For 8 films that contain arsenic we list here the minimum direct gap, ionisation energy and electron affinity, which were obtained from calculations with PBEsol+D3(BJ), carried out in VASP. The geometries on which these values rest were obtained earlier by relaxation with r2SCAN.

| crystal | crystal structure | film | minimum direct gap (eV) | ionisation energy (eV) | electron affinity (eV) |
|---|---|---|---|---|---|
| CaBe2As2(11-20) | P-3m1 | 7.7 Å | 1.8 | 4.12 | 2.780 |
| AlGa2Sb2As(100) | Imm2 | 8.6 Å | 0.5 | 4.69 | 4.217 |
| AlGa4As5(010) | Cm | 8.1 Å | 1.2 | 5.07 | 4.069 |
| CdSnAs2(110) | I-42d | 8.6 Å | 0.7 | 4.97 | 4.318 |
| BeSnAs2(110) | I-42d | 11.9 Å | 0.7 | 4.91 | 4.590 |
| Al4GaAs5(010) | Cm | 8.0 Å | 1.4 | 5.32 | 4.217 |
| Al2GaAs3(11-20) | P3m1 | 6.0 Å | 0.5 | 5.30 | 4.985 |
| Ga2InSbAs2(100) | Imm2 | 4.2 Å | 1.3 | 5.05 | 3.803 |

Comparing the electron affinity with the minimum direct gap, one finds that a larger electron affinity goes with a smaller minimum direct gap in most of the table. A departure from this tendency is seen for BeSnAs2(110) and AlGa2Sb2As(100). Of the two, BeSnAs2(110) has the larger electron affinity, 4.590 eV compared with 4.217 eV, whereas its minimum direct gap, 0.7 eV, is larger than the 0.5 eV of AlGa2Sb2As(100).